This memo covers 9 crystals that contain titanium. For each, elastic constant C33, Poisson's ratio, shear modulus and volume per atom were calculated with MACE-MPA-0, using MACE 0.3.16.

```
crystal,C33 (GPa),Poisson's ratio,shear modulus (GPa),volume per atom (Å³)
TiAlN2 (P4/mmm),354.8,0.25,142.92,9.16
TiRu2W (P4/mmm),496.4,0.31,122.39,14.52
TiAl2Ru3 (P4/mmm),401.5,0.26,117.61,13.92
TiNbSiGeO8 (I-4m2),392.5,0.33,73.11,10.86
Ti2AlGaO6 (R3),219.6,0.33,68.09,10.13
Ti2MnAl2FeCu2 (P-4m2),167.4,0.29,60.69,13.20
TiVAs (P4/nmm),174.5,0.33,50.29,15.41
Ti2ZnCdO6 (R3),226.2,0.36,47.60,11.44
Ti2InGe (P6_3/mmc),148.4,0.37,28.34,19.18
```

The Poisson's ratio ranges from 0.25 for TiAlN2 to 0.37 for Ti2InGe. Sorting by shear modulus roughly reverses the order by Poisson's ratio. A higher shear modulus mostly means a lower Poisson's ratio.

TiNbSiGeO8 and Ti2MnAl2FeCu2 go against this. TiNbSiGeO8 has the higher shear modulus (73.11 GPa against 60.69 GPa), yet its Poisson's ratio is higher: 0.33 against 0.29. For crystals that contain aluminium (4 of them), the average Poisson's ratio is 0.28. For the others it is 0.34.